The surface energy and mean nearest-neighbour distance of films that contain nitrogen from calculations

For 18 films that contain nitrogen, we compute the surface energy and mean nearest-neighbour distance with PET-MAD-S 1.6, using UPET, and collect the results in the table below.

```
crystal,crystal structure,film,surface energy (J/m²),mean nearest-neighbour distance (Å)
TaN(11-20),WC type,4.4 Å,3.372,2.11
TaNb3N4(100),Imm2,7.3 Å,3.363,2.14
Ta2NbN3(10-10),P-62c,4.5 Å,3.116,2.00
Sc3In2N5(100),C2/m,14.0 Å,3.079,2.15
Ti2N(100),rutile,12.4 Å,2.974,2.06
Ta2WN3(10-10),P-62m,17.9 Å,2.970,2.03
VWN2(11-20),P-6m2,7.1 Å,2.893,2.04
BN(110),zinc blende,11.5 Å,2.886,1.53
Hf2TiN3(10-10),P-3m1,10.9 Å,2.815,2.11
HfTiN(010),Cmmm,7.5 Å,2.725,2.13
NbN(11-20),NiAs type,4.5 Å,2.663,2.07
GaAlN2(100),Pmn2_1,6.3 Å,2.179,1.83
GaN(10-10),wurtzite,8.3 Å,1.829,1.87
AlGaIn2N4(11-20),R3m,5.0 Å,1.614,1.93
ZrHfTiN3(010),Imm2,4.5 Å,1.506,2.16
HfNF(001),P-1,5.3 Å,1.338,2.01
YScInN3(110),I4mm,7.0 Å,1.065,2.25
Ba3GaN3(0001),P6_3/m,5.7 Å,0.423,2.21
```

At 3.372 J/m², the surface energy of TaN(11-20) is the highest surface energy in the table. The lowest surface energy belongs to Ba3GaN3(0001), with 0.423 J/m². The surface energy does not follow the mean nearest-neighbour distance in any clear way here. The mean surface energy is 1.511 J/m² for the 4 crystals that contain gallium, compared with 2.626 J/m² for the rest of the table. With a mean nearest-neighbour distance of 2.14 Å for TaNb3N4(100) and 2.16 Å for ZrHfTiN3(010), the two crystals are almost equal in this respect, yet the surface energy is 3.363 J/m² for TaNb3N4(100) and 1.506 J/m² for ZrHfTiN3(010).